Here are 13 crystals of space group C2. We calculated their effective hole mass and band gap with PBE, using CP2K 2026.2.

```
crystal        hole mass (mₑ)  band gap (eV)
Al3In4As7               0.073          0.319
Ta3NbN4                 0.175          0.497
Nb2ZnCdS7               0.588          0.783
Si3Pb2C5                0.605          1.745
BiSbS3                  0.854          1.036
Na6TeSCl2               1.312          2.066
Ge3Sn3N8                1.602          0.385
LuScTa2O8               2.150          3.809
Zr3Hf3Si2O16            2.270          4.153
ScInCu2W4O16            2.321          0.833
MgHfSi2O7               2.630          4.951
Na2AlInSi4O12           2.703          4.185
SiGe2SnO8               3.232          2.732
```

Now compare the effective hole mass with the band gap. A larger effective hole mass mostly comes with a larger band gap. The trend isn't perfect. Compare Ge3Sn3N8 with Si3Pb2C5. Effective hole mass: 1.602 mₑ and 0.605 mₑ. Band gap: 0.385 eV and 1.745 eV. So Ge3Sn3N8 has the larger effective hole mass, but its band gap is smaller. Here's another one. ScInCu2W4O16 has the larger effective hole mass, 2.321 mₑ against 1.312 mₑ for Na6TeSCl2. But its band gap is smaller: 0.833 eV against 2.066 eV. For the band gap, the two ends are MgHfSi2O7 at 4.951 eV and Al3In4As7 at 0.319 eV. There are 6 crystals here that contain oxygen. On average their band gap is 3.444 eV, against 0.976 eV for the remaining ones.